Listed here are 11 films that contain sulfur with their electron affinity and band gap, all calculated with HSE06 using the unnamed plane-wave code. Each structure had first been relaxed with r2SCAN.

```
crystal            crystal structure    film  electron affinity (eV)  band gap (eV)
CuSbS2(100)                     Pnma   9.0 Å                    4.58            1.0
HgGeS(11-20)                    P3m1   7.1 Å                    4.03            1.5
CuSiAsS(11-20)                   R3m   7.5 Å                    4.54            1.2
In3BiS6(010)                  P2_1/m   5.8 Å                    4.60            1.5
ZnHg2TeS2(100)                  Imm2   6.4 Å                    3.99            2.1
KYS2(11-20)                     R-3m   4.1 Å                    1.96            4.0
In4CdSb4S(11-20)                 R3m   4.5 Å                    3.48            1.8
BaTiAg2S4(010)                  I222  10.5 Å                    4.26            1.7
Zn3Hg2SeS4(11-20)                R3m   4.0 Å                    3.52            2.9
Cu2GeS3(100)                    Imm2   7.5 Å                    4.85            1.0
Ag2S3(100)                      Fdd2   9.0 Å                    4.49            1.6
```

Crystals with a larger band gap tend to have a smaller electron affinity. One departure from the tendency involves In3BiS6(010) and CuSiAsS(11-20). Although In3BiS6(010) has the larger band gap of the two, at 1.5 eV against 1.2 eV, its electron affinity of 4.60 eV is larger than the 4.54 eV of CuSiAsS(11-20). For the 3 crystals that contain copper, the electron affinity averages 4.66 eV. The remaining entries average 3.79 eV.